The table lists the density, volume per atom, minimum optical phonon frequency and bulk modulus of 11 crystals that contain silicon, calculated with LDA in CP2K.

| crystal | structure | density (g/cm³) | volume per atom (Å³) | min. optical phonon at Γ (cm⁻¹) | bulk modulus (GPa) |
|---|---|---|---|---|---|
| Si7Ge | Pm | 2.822 | 19.801 | 82.81 | 94 |
| Si7Sn | P-43m | 3.118 | 20.988 | 97.35 | 88 |
| Si7Sn | Pm | 3.120 | 20.976 | 31.85 | 87 |
| SiGe | wurtzite | 4.065 | 20.570 | 72.49 | 86 |
| CdSiS2 | P-6m2 | 4.078 | 20.829 | 41.22 | 65 |
| Si5Ge4C | Imm2 | 4.090 | 17.982 | 74.70 | 99 |
| Si5Ge3Sn2 | R3m | 4.404 | 22.461 | 35.72 | 72 |
| SiSn | R-3m | 4.736 | 25.735 | 62.20 | 59 |
| NiSi2 | fluorite | 5.020 | 12.664 | 314.76 | 169 |
| SiGe7 | P-43m | 5.176 | 21.514 | 77.88 | 76 |
| MoSiGe | I4mm | 7.889 | 13.799 | 198.30 | 204 |

The bulk modulus ranges from 59 GPa for SiSn to 204 GPa for MoSiGe. The table shows a tendency for the bulk modulus and the volume per atom to vary in opposite directions. Contrary to this tendency, the volume per atom of Si7Sn (P-43m) (20.988 Å³) is larger than that of SiGe (20.570 Å³), even though the bulk modulus of Si7Sn (P-43m) (88 GPa) is higher than that of SiGe (86 GPa).